Calculated band gaps of crystals that contain oxygen

For this exercise I calculated the band gaps of 14 crystals that contain oxygen with PBE0@PBE, running GPAW 26.7.0, and collected the results in the table below. The crystal structures come from an earlier relaxation with PBE+D3(BJ). I did not calculate the mean atomic mass. It comes directly from the chemical formula.

```
crystal             band gap (eV)  mean atomic mass (u)
SnPbO2 (P4/nmm)              1.67                    89
MgZnSn2O4 (P4mm)             2.61                    49
SnO (Pmn2_1)                 2.65                    67
ZnSnO2 (P4mm)                2.89                    54
SnPb3O4 (Pm)                 3.00                   101
SbBrO (P4/nmm)               3.04                    73
ZnPb3O4 (P4mm)               3.10                    94
CdPbO2 (P4mm)                3.13                    88
Ge2CO2 (I-4m2)               3.48                    38
Nb2O5 (C2/m)                 4.82                    38
YAlO3 (P3m1)                 5.23                    33
CdMoTeO6 (P-42_1m)           5.35                    48
Na2SnH6O6 (R-3)              5.94                    18
AlH3O3 (P2_1/c)              8.24                    11
```

Of all entries, AlH3O3 has the largest band gap, at 8.24 eV, and SnPbO2 the smallest, at 1.67 eV. On the whole, mean atomic mass falls as band gap rises in this table, though not in every case.

Compare ZnPb3O4 with MgZnSn2O4: with band gap values of 3.10 eV and 2.61 eV, the band gap of ZnPb3O4 is larger. Its mean atomic mass, however, is higher, at 94 u against 49 u. If I take only the 4 crystals that contain lead, the mean band gap is 2.73 eV. Without them it is 4.42 eV.